## Calculated change in volume per atom and distance to the site's neighbours of point defects in crystals that contain selenium

For 11 point defects in crystals that contain selenium, the change in volume per atom and distance to the site's neighbours were calculated with PET-MAD-S 1.6+D3(BJ), using UPET, and are collected in the table that follows.

```
crystal    crystal structure                                                              defect  change in volume (%)  mean distance to neighbours (Å)
BiSbSe3                 Pnma                                                            12.5% Sn                -0.526                             3.09
SnSe2              CdI2 type                                                            16.7% Hf                -0.192                             2.69
BiSbTe2Se                R3m                                                            7.69% As                -0.221                             2.96
Al2CdSe4                 I-4                                          Ga-doped, cell of 35 atoms                 0.082                             2.41
MoSe2                    R3m                                          As-doped, cell of 36 atoms                -0.396                             2.54
Sb4Se3S3              P2_1/m                                                            6.25% Cd                -1.311                             2.82
CdHgSeS                  R3m  Sb-doped, −3% biaxial strain in the (0001) plane, cell of 28 atoms                 2.300                             2.69
Mo4Se3S5                  Pm                                                              20% Cl                -0.447                             2.50
HfSe2              CdI2 type                                                            5.56% In                 0.314                             2.74
CdSe                wurtzite                                          Zn-doped, cell of 36 atoms                -1.316                             2.47
Bi4Se3                  R-3m                                           N-doped, cell of 28 atoms                -2.430                             2.26
```

The change in volume per atom is largest for Sb-doped CdHgSeS, which reaches 2.300 %, and smallest for N-doped Bi4Se3, which has -2.430 %. No clear tendency links the change in volume per atom with the distance to the site's neighbours in this set of crystals.